Data on nitrogen-doped crystals: substitution energy and gap between filled and empty levels

The table below lists the substitution energy and gap between filled and empty levels of 16 nitrogen-doped crystals, calculated with PBE in the unnamed plane-wave code.

```
crystal	crystal structure	defect	substitution energy (eV)	gap between filled and empty levels (eV)
TiSiC2	Cm	N-doped, cell of 40 atoms	-2.3	0.00
Ga7Sb3As4	R3	N-doped, cell of 28 atoms	1.3	0.00
Ti3O	P-31c	N-doped, cell of 48 atoms	1.7	0.00
Cu2O	Pn-3m	N-doped, cell of 24 atoms	2.5	0.00
Mg4ZnHgSe2S4	Cm	N-doped, cell of 24 atoms	3.6	0.00
ZnCd3SeS3	Pmm2	N-doped, cell of 32 atoms	3.7	0.00
SiGeO4	Cmmm	N-doped, cell of 24 atoms	4.3	0.57
ZnO	wurtzite	N-doped, cell of 36 atoms	4.6	0.00
SnSiO4	C222_1	N-doped, cell of 24 atoms	4.9	1.06
NaTi2BiO6	C2/m	N-doped, cell of 30 atoms	5.0	0.04
Ba2TiSnO6	Pmm2	N-doped, cell of 40 atoms	5.2	0.43
HfO2	Pca2_1	N-doped, cell of 24 atoms	5.2	0.93
Mg2TiGeO6	R3	N-doped, cell of 40 atoms	5.2	1.04
Ba2SrHf3O9	Cmmm	N-doped, cell of 30 atoms	5.4	0.67
ZrHf3O8	P2/m	N-doped, cell of 24 atoms	5.4	0.53
TiO2	P3_121	N-doped, cell of 27 atoms	5.4	0.42
```

A mean gap between filled and empty levels of 0.47 eV holds for the 12 crystals that contain oxygen, against 0.00 eV for all others. On the whole, the gap between filled and empty levels follows the substitution energy, with a higher substitution energy usually accompanied by a larger gap between filled and empty levels. Compared with N-doped SnSiO4, N-doped TiO2 has the higher substitution energy (5.4 eV against 4.9 eV), but its gap between filled and empty levels, 0.42 eV, is smaller than the 1.06 eV of N-doped SnSiO4.

The defects are neutral, and their energies are for atoms exchanged with the pure elements.